**Crystals that contain phosphorus and their calculated Young's modulus, density and Debye temperature**

For 14 crystals that contain phosphorus the table gives Young's modulus, density and Debye temperature. The numbers were calculated with PET-OMAD-S+D3(BJ), run in UPET.

| crystal | Young's modulus (GPa) | density (g/cm³) | elastic Debye temperature (K) |
|---|---|---|---|
| BP (zinc blende) | 321.9 | 3.08 | 975.0 |
| Al4B4SbAsP6 (Imm2) | 136.7 | 3.40 | 517.8 |
| Al4Ga2AsP5 (Cm) | 108.1 | 3.27 | 437.2 |
| Al5As2P3 (R3m) | 101.6 | 3.01 | 436.4 |
| GaP (zinc blende) | 115.8 | 4.28 | 401.6 |
| AlGaInP3 (Cm) | 96.6 | 3.96 | 366.4 |
| AlIn2P3 (P3m1) | 86.0 | 4.20 | 327.3 |
| Al5Ga3In4As6P6 (P1) | 87.2 | 4.42 | 324.3 |
| Al4In3As4P3 (R3m) | 84.4 | 4.31 | 319.8 |
| Ga4SbAs2P (P-42m) | 94.9 | 5.33 | 310.3 |
| AlInAsP (Pmm2) | 81.6 | 4.40 | 309.8 |
| Al2In2SbAs2P (P1) | 73.7 | 4.83 | 274.6 |
| In4GeP2Te (I-42m) | 58.0 | 5.41 | 221.9 |
| In6Sb2As3P (P31m) | 58.3 | 5.72 | 213.7 |

- The highest Debye temperature belongs to BP, at 975.0 K, and the lowest Debye temperature to In6Sb2As3P, at 213.7 K.
- As the Young's modulus goes up, the Debye temperature mostly goes up with it.
- The trend fails for Ga4SbAs2P and AlIn2P3. Ga4SbAs2P leads in Young's modulus, 94.9 GPa to 86.0 GPa, and yet its Debye temperature of 310.3 K is lower than the 327.3 K of AlIn2P3.
- Averaged over the 8 crystals that contain indium, the Debye temperature is 294.7 K, against 513.0 K for the rest.